# Crystals of space group R3m that contain carbon: elastic constant C11 and volume per atom

For 13 crystals of space group R3m that contain carbon, the elastic constant C11 and volume per atom given below were calculated at the PET-MAD-S 1.6 level using UPET. Whether all of these crystals can be made is not addressed by calculations of this type, and some of them are purely hypothetical.

| crystal | C11 (GPa) | volume per atom (Å³) |
|---|---|---|
| MgSnTeC | 86 | 24.733 |
| ZrHf2PC | 247 | 17.330 |
| TiWGeC | 272 | 13.357 |
| SrTa3C6 | 293 | 12.420 |
| HfWSiC | 298 | 14.028 |
| Zr2Si3C5 | 313 | 12.751 |
| Si5GeC4 | 318 | 12.645 |
| TiWPC | 351 | 12.688 |
| ZrHfAl4C5 | 376 | 11.924 |
| TiSi4C5 | 424 | 10.879 |
| Si8GeSnC10 | 425 | 11.076 |
| TiTa2NbC4 | 440 | 10.923 |
| RuWC | 448 | 11.588 |

In terms of elastic constant C11, RuWC (448 GPa) and MgSnTeC (86 GPa) mark the two ends of the range. Volume per atom and elastic constant C11 broadly run against each other in this set, with a larger volume per atom usually matched by a lower elastic constant C11. The tendency does not hold for RuWC compared with TiSi4C5. Although the volume per atom of RuWC is larger, 11.588 Å³ as opposed to 10.879 Å³, its elastic constant C11 of 448 GPa is higher than the 424 GPa of TiSi4C5.